**Minimum direct gap and effective hole mass across crystals of space group I-4**

The 12 crystals of space group I-4 in the table below are compared by their minimum direct gap and effective hole mass. Every entry is a calculated value, obtained with LDA as implemented in GPAW. Before these calculations, the structures were relaxed with a different method, PBEsol.

```
crystal     minimum direct gap (eV)  hole mass (mₑ)
LiSiBSe4                      2.877            0.54
Ga4InP5                       1.436            0.19
SiGeS4                        2.450            1.09
AlInCu2Te4                    0.434            0.13
WMoPb2O8                      2.767            1.35
Ga2HgSe4                      0.862            0.20
LiSiBS4                       3.299            0.60
Ca2TiGeN4                     2.889            2.02
MgAg2SiS4                     1.786            1.07
MgAg2SiTe4                    0.723            0.22
GaCuI4                        1.624            0.69
Ga4InN5                       1.328            0.31
```

A larger effective hole mass usually goes along with a larger minimum direct gap, although the pattern is not strict. The tendency does not hold everywhere. For SiGeS4, the effective hole mass is 1.09 mₑ, above the 0.60 mₑ of LiSiBS4, but the minimum direct gap of SiGeS4, 2.450 eV, is smaller than that of LiSiBS4, 3.299 eV. The comparison of MgAg2SiS4 with LiSiBSe4 yields a further exception. Here MgAg2SiS4 shows the larger effective hole mass, 1.07 mₑ against 0.54 mₑ for LiSiBSe4, and still its minimum direct gap is smaller, namely 1.786 eV rather than 2.877 eV. For the 3 members of the table that contain indium, the mean effective hole mass comes to 0.21 mₑ. The other crystals reach a mean of 0.86 mₑ. The largest effective hole mass in the table belongs to Ca2TiGeN4 (2.02 mₑ), the smallest to AlInCu2Te4 (0.13 mₑ).